# Calculated mean nearest-neighbour distance, c-axis product of resistivity and mean free path, formation energy and basal-plane Drude plasma energy for crystals that contain vanadium

Here you will find 6 crystals that contain vanadium, each with its mean nearest-neighbour distance, c-axis product of resistivity and mean free path, formation energy and basal-plane Drude plasma energy as calculated in VASP at the PBE level.

\begin{tabular}{lrrrrr}
\hline
crystal & structure & mean nearest-neighbour distance (Å) & c-axis product of resistivity and mean free path (×10⁻¹⁶ Ω m²) & formation energy (eV/atom) & basal-plane Drude plasma energy (eV) \\
\hline
VW2N3 & R32 & 2.15 & 6.111 & -0.5346 & 5.89 \\
VB2 & P6/mmm & 1.92 & 6.338 & -0.7436 & 5.70 \\
VWCO & R3m & 2.07 & 88.677 & -0.6869 & 5.57 \\
TaVMoC2 & R3m & 2.12 & 7.146 & -0.4163 & 5.21 \\
HfVWC3 & P3m1 & 2.17 & 15.361 & -0.4318 & 4.45 \\
ZrVSi2 & R-3m & 2.52 & 14.913 & -0.3553 & 3.98 \\
\hline
\end{tabular}

Of all the crystals listed, ZrVSi2 comes out with the largest mean nearest-neighbour distance (2.52 Å), while VB2 has the smallest (1.92 Å). The mean nearest-neighbour distance mostly rises along with the formation energy. TaVMoC2 and VW2N3 go against this: TaVMoC2 has a formation energy of -0.4163 eV/atom and VW2N3 one of -0.5346 eV/atom, but the mean nearest-neighbour distance is 2.12 Å for TaVMoC2 and 2.15 Å for VW2N3, so that of TaVMoC2 is smaller.